### Calculated net spin moment per atom and formation energy for crystals of two elements

We calculate the net spin moment per atom and formation energy of 10 crystals of two elements with PBEsol, running GPAW 26.7.0, and collect the results in this table. The mean atomic mass column needs only the formula of each crystal, not a calculation.

```
crystal    structure  mean atomic mass (u)  net moment per atom (μB)  formation energy (eV/atom)
MnAu4           C2/m                 168.6                       0.0                      -0.022
CePt       CsCl type                 167.6                       0.4                      -0.829
MnHg3         P4/mmm                 164.2                       0.0                       0.231
FeAg3     Cu3Au type                  94.9                       0.7                       0.386
FeTe     zinc blende                  91.7                       1.3                       0.434
MnSb     zinc blende                  88.3                       2.0                       0.615
CoRu              Cm                  80.0                       0.2                       0.157
Co5Ru3          P3m1                  74.7                       0.8                       0.118
CoNi4           C2/m                  58.7                       0.8                      -0.004
Fe15Co         Pm-3m                  56.0                       2.2                      -0.001
```

For the 3 crystals that contain iron, the net spin moment per atom averages 1.4 μB, compared with 0.6 μB for the rest. Crystals with a higher mean atomic mass mostly have a smaller net spin moment per atom. The tendency does not hold for MnSb and CoNi4. Although MnSb has a higher mean atomic mass (88.3 u, against 58.7 u for CoNi4), its net spin moment per atom of 2.0 μB is larger than the 0.8 μB of CoNi4.